**Computed work function and density of states near the Fermi level of films with (100) faces**

LDA calculations with CP2K were performed for 15 films with (100) faces, and the resulting work function and density of states near the Fermi level are given in the table.

| crystal | crystal structure | film | work function (eV) | DOS within 0.2 eV of the Fermi level (states/eV per atom) |
|---|---|---|---|---|
| AlNi3Si2(100) | – | 8 Å, Al at the surface | 4.2 | 0.483 |
| TiSi(100) | Pnma | 9.7 Å | 3.1 | 0.555 |
| ZnNiAs2Te2(100) | Pmn2_1 | 8.7 Å | 4.6 | 0.272 |
| Mn3P2Te(100) | – | 8 Å, Te at the surface | 4.6 | 0.690 |
| ZrGe(100) | NiAs type | 5.6 Å | 4.2 | 1.067 |
| CoGe(100) | C2/m | 16.9 Å | 4.4 | 0.644 |
| Al6Ga(100) | C2/m | 14.1 Å | 4.0 | 0.407 |
| Ni2B(100) | I4/mcm | 7.4 Å | 4.5 | 0.682 |
| Mn3BP2(100) | – | 8 Å, B at the surface | 4.7 | 0.690 |
| Zr5Ga9Cd6(100) | – | 10 Å, Cd at the surface | 4.4 | 0.640 |
| YVAs4(100) | Pmn2_1 | 7.1 Å | 4.4 | 0.554 |
| LaCo2B2(100) | I4/mmm | 7.1 Å | 4.2 | 0.754 |
| NiGe(100) | Pnma | 5.2 Å | 4.5 | 0.512 |
| VO2(100) | P4_2/mnm | 11.3 Å | 6.1 | 0.632 |
| Mn3AsP2(100) | – | 8 Å, As at the surface | 4.7 | 0.730 |

- A clear connection between density of states near the Fermi level and work function cannot be established from these data.
- The upper end of the density of states near the Fermi level range is occupied by ZrGe(100) (1.067 states/eV per atom) and the lower end by ZnNiAs2Te2(100) (0.272 states/eV per atom).
- Although the densities of states near the Fermi level of Zr5Ga9Cd6(100) and VO2(100) are almost equal, at 0.640 states/eV per atom and 0.632 states/eV per atom, their work functions differ markedly, at 4.4 eV and 6.1 eV.